## How crystals that contain tin compare in density and mean nearest-neighbour distance

Here are 9 crystals that contain tin, each with its density and mean nearest-neighbour distance. The numbers come from calculations with LDA, run in SIESTA.

| crystal | structure | density (g/cm³) | mean nearest-neighbour distance (Å) |
|---|---|---|---|
| GeSn2Se6 | P-31m | 5.994 | 2.643 |
| Cu2ZnSnS4 | Aem2 | 4.708 | 2.273 |
| Sn2Te | Cmcm | 5.816 | 2.819 |
| Sn2CO2 | I-4m2 | 6.627 | 2.046 |
| Sn3PbO4 | Amm2 | 7.414 | 2.217 |
| AgSnB | P6_3/mmc | 7.677 | 2.474 |
| ZrSnSe3S | P3m1 | 5.566 | 2.649 |
| Ge2Sn3Pb3C4 | P3m1 | 7.695 | 2.289 |
| TaSn3Te3Se5 | Pm | 6.849 | 2.716 |

In this table, the mean nearest-neighbour distance and the density show no clear relation.